# Comparison of band gap, density and mean nearest-neighbour distance across crystals that contain selenium

The values of band gap, density and mean nearest-neighbour distance shown here for 10 crystals that contain selenium come from PBEsol calculations carried out in VASP 6.6.1.

| crystal | band gap (eV) | density (g/cm³) | mean nearest-neighbour distance (Å) |
|---|---|---|---|
| Cd4SnSe5 (R-3m) | 0.0 | 6.9 | 2.826 |
| K8Se3S (Pm-3m) | 2.1 | 2.2 | 3.239 |
| Ca2SeS (P4/mmm) | 2.0 | 3.3 | 2.881 |
| HfGeSe4 (I4_1/a) | 0.0 | 7.1 | 2.495 |
| CaSeO4 (I4_1/a) | 3.4 | 4.1 | 1.794 |
| Cd6Te2SeS3 (Pmm2) | 0.5 | 5.4 | 2.605 |
| Mg4SnSe3S2 (R-3m) | 0.9 | 4.2 | 2.698 |
| LiNbSe3 (R-3c) | 0.0 | 5.1 | 2.527 |
| Ba2Fe2Se2OF2 (I4/mmm) | 0.0 | 6.0 | 2.433 |
| Hg5Se4S (I-4m2) | 0.0 | 7.9 | 2.630 |

The density is highest for Hg5Se4S and lowest for K8Se3S, at 7.9 g/cm³ and 2.2 g/cm³ respectively. Crystals with a larger band gap mostly show a lower density, with some exceptions. One exception is CaSeO4 against K8Se3S: CaSeO4 has the larger band gap (3.4 eV against 2.1 eV), yet its density is higher, at 4.1 g/cm³ compared with 2.2 g/cm³.